The band gaps in this table rest on calculations with revPBE in ABINIT 10.8.3 and cover 16 crystals that contain titanium. The calculations use crystal structures relaxed beforehand with another method, PBEsol. The mean atomic mass listed here derives from the formula and needs no calculation.

```
crystal	structure	band gap (eV)	mean atomic mass (u)
Ti2TaRu3	P4/mmm	0.00	97
PbTiO3	P4mm	1.77	61
Hf3TiO8	P-43m	3.47	59
TiMoH	Amm2	0.00	48
TiNbAlC	P6_3mc	0.00	45
Sr2TiSnO6	I4/m	3.14	44
TiNbCN	R3m	0.00	42
SrTiO3	cubic perovskite	1.95	37
ZrTi3S4O4	Cm	1.08	36
Ca2ZrTiO6	Amm2	2.87	32
ZrTi3O8	Cm	2.37	30
TiO2	P4_2/mnm	1.94	27
TiO2	fluorite	1.22	27
TiO2	I4_1/amd	2.21	27
LiTi2N3	Cmcm	0.00	24
TiSiO4	Cmmm	1.17	23
```

Averaged over the 11 crystals that contain oxygen, the band gap is 2.11 eV. The remaining crystals average 0.00 eV. The mean atomic mass and the band gap show no clear relation in this table.